### Films that contain silicon: mean nearest-neighbour distance and surface energy

The table gives mean nearest-neighbour distance and surface energy for 9 films that contain silicon, calculated with SevenNet-0 in SevenNet.

```
crystal        crystal structure    film  mean nearest-neighbour distance (Å)  surface energy (J/m²)
TiSiO4(100)                 Cmmm   6.2 Å                                1.767                  0.384
CoNiSi2(010)              Pmc2_1  17.3 Å                                2.285                  2.731
PdPtSi2(010)              Pmc2_1   6.1 Å                                2.353                  1.338
VCo2Si(110)              Heusler   8.0 Å                                2.379                  1.429
VFeCoSi(110)               F-43m   8.0 Å                                2.383                  1.643
W3Si4Ge2(100)               Fmm2   9.2 Å                                2.545                  1.011
SrSi2(110)              I4_1/amd   7.9 Å                                2.609                  0.475
Hf3Si2(100)               P4/mbm   3.5 Å                                2.640                  2.488
SiPb(10-10)             wurtzite   3.8 Å                                2.715                  0.408
```

The table shows no clear tendency connecting mean nearest-neighbour distance with surface energy. The 3 crystals that contain cobalt have a mean surface energy of 1.934 J/m², the others one of 1.017 J/m². At the ends of the surface energy range stand TiSiO4(100), with 0.384 J/m², and CoNiSi2(010), with 2.731 J/m². With mean nearest-neighbour distance 2.609 Å for SrSi2(110) and 2.640 Å for Hf3Si2(100), the two are close, yet their surface energies differ clearly: 0.475 J/m² against 2.488 J/m².